**Silver-doped crystals compared by substitution energy, density of states near the Fermi level and change in volume per atom**

The table below lists the substitution energy, density of states near the Fermi level and change in volume per atom of 10 silver-doped crystals, all calculated with r2SCAN in VASP.

| crystal | crystal structure | defect | substitution energy (eV) | DOS within 0.4 eV of the Fermi level (states/eV per atom) | change in volume (%) |
|---|---|---|---|---|---|
| HfTiB4 | P6/mmm | Ag-doped, cell of 24 atoms | 6.7 | 0.153 | 2.7 |
| Ru2B3 | P6_3/mmc | Ag-doped, cell of 40 atoms | 4.4 | 0.217 | 1.2 |
| Li2CdAu | Heusler | Ag-doped, cell of 32 atoms | 0.2 | 0.279 | -0.8 |
| NiPtSi2 | P4mm | Ag-doped, cell of 32 atoms | 2.6 | 0.304 | 0.7 |
| Li2ZnPd4Sn | R-3m | Ag-doped, cell of 32 atoms | 1.1 | 0.347 | 1.3 |
| Li | bcc | Ag-doped, cell of 54 atoms | -0.4 | 0.445 | -2.2 |
| CaHg | CsCl type | Ag-doped, cell of 32 atoms | 0.7 | 0.564 | -0.4 |
| ZnPd6Pb | P4/mmm | Ag-doped, cell of 32 atoms | 1.0 | 0.806 | -1.2 |
| Ti3Au | Pm-3n | Ag-doped, cell of 32 atoms | 1.7 | 1.021 | 0.2 |
| AuPt3 | Cmmm | Ag-doped, cell of 32 atoms | -0.3 | 1.085 | -0.1 |

Going up in change in volume per atom, the substitution energy mostly goes up as well: a larger change in volume per atom tends to come with a higher substitution energy. A case that breaks the pattern is Ag-doped AuPt3. Its change in volume per atom is larger than that of Ag-doped ZnPd6Pb (-0.1 % vs. -1.2 %), and still its substitution energy is lower, -0.3 eV against 1.0 eV for Ag-doped ZnPd6Pb. The defects are neutral, and their energies refer to atoms exchanged with the pure elements.